This table holds the maximum shift of a host atom and defect formation energy of 18 hydrogen interstitials. The numbers come from SevenNet-l3i5 calculations run in SevenNet.

```
crystal	crystal structure	defect	max. shift of a host atom (Å)	defect formation energy (eV)
Y2O3	P-3m1	H interstitial, cell of 31 atoms	1.017	1.4
TiNbPb2O6	P4/mmm	H interstitial, cell of 31 atoms	0.749	1.2
GaIn6Sb	P-6m2	H interstitial, cell of 25 atoms	0.597	0.2
Ge2TeS	Cm	H interstitial, cell of 37 atoms	0.528	0.5
Ga4Sb3P	Amm2	H interstitial, cell of 33 atoms	0.509	0.5
Hf3TiO8	I-42m	H interstitial, cell of 25 atoms	0.427	1.6
Zr3TiO8	I-42m	H interstitial, cell of 25 atoms	0.374	1.4
Si3Ge13	Cm	H interstitial, cell of 33 atoms	0.370	0.8
Ta2O5	Pbam	H interstitial, cell of 29 atoms	0.365	0.5
CaMg2Bi2	P-3m1	H interstitial, cell of 31 atoms	0.349	0.5
GaInO3	R3c	H interstitial, cell of 41 atoms	0.333	0.6
Ge3N4	P6_3/m	H interstitial, cell of 29 atoms	0.299	0.7
MgAlGaO4	Imma	H interstitial, cell of 29 atoms	0.289	2.6
SnPbSe2	P4/nmm	H interstitial, cell of 33 atoms	0.274	0.8
Ca2ZnN2	I4/mmm	H interstitial, cell of 26 atoms	0.220	-0.6
RuSb2	Pnnm	H interstitial, cell of 25 atoms	0.141	-0.1
LaB6	Pm-3m	H interstitial, cell of 29 atoms	0.089	2.0
Zr2As3Se	P4mm	H interstitial, cell of 25 atoms	0.033	0.7
```

Knowing the maximum shift of a host atom of a crystal in this table does not help you guess its defect formation energy. The H interstitial in Y2O3 has the largest maximum shift of a host atom in the table, with 1.017 Å. The H interstitial in Zr2As3Se has the smallest maximum shift of a host atom, with 0.033 Å. Each defect is neutral. Its energy counts atoms that are exchanged with the pure elements.